## Computed mean nearest-neighbour distance, ionisation energy, electron affinity and surface energy for a set of films that contain germanium

This table summarises the mean nearest-neighbour distance, ionisation energy, electron affinity and surface energy of 15 films that contain germanium. Each value comes from an r2SCAN calculation run in VASP 6.6.1.

| crystal | crystal structure | film | mean nearest-neighbour distance (Å) | ionisation energy (eV) | electron affinity (eV) | surface energy (J/m²) |
|---|---|---|---|---|---|---|
| GeSnTeSe(11-20) | R3m | 4.2 Å | 2.6750 | 4.94 | 3.844 | 0.2 |
| ZnCu2GeSe2S2(010) | Pmn2_1 | 13.2 Å | 2.2879 | 5.02 | 4.101 | 0.2 |
| GeSn2Te2Se(11-20) | P3m1 | 8.5 Å | 2.7723 | 4.89 | 3.974 | 0.2 |
| Sc2GeTe4(100) | I-4m2 | 8.8 Å | 2.7999 | 4.85 | 4.127 | 0.3 |
| CdGeAs2(110) | I-42d | 8.4 Å | 2.4619 | 5.22 | 4.410 | 0.6 |
| SiGe2C(11-20) | P3m1 | 8.8 Å | 2.0667 | 4.68 | 4.647 | 0.7 |
| TiGeO4(010) | Cmmm | 6.4 Å | 1.8444 | 8.22 | 6.004 | 0.9 |
| SiGeO4(110) | I4_1md | 6.5 Å | 1.7573 | 8.91 | 5.186 | 1.2 |
| HfGeO4(100) | Cmmm | 9.7 Å | 1.8988 | 8.04 | 6.794 | 1.2 |
| Si6GeC(010) | Cm | 9.1 Å | 2.1131 | 5.04 | 5.018 | 1.3 |
| MgGeN2(11-20) | R3m | 6.4 Å | 1.8432 | 5.23 | 3.924 | 1.3 |
| Al2Ge2O7(001) | C2/c | 13.7 Å | 1.7416 | 8.21 | 4.087 | 1.5 |
| HfGeN2O(010) | Cc | 12.3 Å | 1.8156 | 4.99 | 2.655 | 1.5 |
| GeO2(100) | Pbcn | 4.3 Å | 1.7624 | 8.50 | 5.766 | 1.6 |
| Ge3N4(0001) | P6_3/m | 4.6 Å | 1.7828 | 6.32 | 5.616 | 2.4 |

Sorting the table by mean nearest-neighbour distance shows the surface energy generally decreasing, with some exceptions. For Si6GeC(010) and TiGeO4(010) the pattern is reversed: Si6GeC(010) has the larger mean nearest-neighbour distance (2.1131 Å vs 1.8444 Å) but the higher surface energy (1.3 J/m² vs 0.9 J/m²). Averaged over the 3 crystals that contain selenium, the surface energy is 0.2 J/m². The remaining crystals average 1.2 J/m².